The table lists the maximum shift of a host atom and gap between filled and empty levels of 12 helium interstitials, all calculated with r2SCAN in VASP 6.6.1.

| crystal | crystal structure | defect | max. shift of a host atom (Å) | gap between filled and empty levels (eV) |
|---|---|---|---|---|
| TiO2 | Pbcn | He interstitial, cell of 25 atoms | 0.088 | 3.0 |
| Sc3Al2N5 | C2/m | He interstitial, cell of 31 atoms | 0.116 | 1.2 |
| B | R-3m | He interstitial, cell of 49 atoms | 0.049 | 1.6 |
| SiC | zinc blende | He interstitial, cell of 55 atoms | 0.052 | 1.9 |
| MgZnO2 | P3m1 | He interstitial, cell of 37 atoms | 0.026 | 2.4 |
| CaH2 | Pnma | He interstitial, cell of 25 atoms | 0.242 | 3.5 |
| Si2C3 | I-4m2 | He interstitial, cell of 51 atoms | 0.059 | 1.8 |
| GaIn3P4 | P-43m | He interstitial, cell of 33 atoms | 0.028 | 1.3 |
| Al2Se3 | Cc | He interstitial, cell of 31 atoms | 0.212 | 2.5 |
| SnPb4Te3Se2 | R3m | He interstitial, cell of 31 atoms | 0.116 | 0.6 |
| InCuSe2 | P-4m2 | He interstitial, cell of 33 atoms | 0.083 | 0.1 |
| SiO2 | P4_12_12 | He interstitial, cell of 25 atoms | 0.063 | 6.5 |

- The He interstitial in SiO2 shows the largest gap between filled and empty levels in the table (6.5 eV), the He interstitial in InCuSe2 the smallest (0.1 eV).
- Between gap between filled and empty levels and maximum shift of a host atom the table reveals no consistent trend.
- Averaged over the 3 crystals that contain oxygen, the gap between filled and empty levels is 4.0 eV, against 1.6 eV for the others.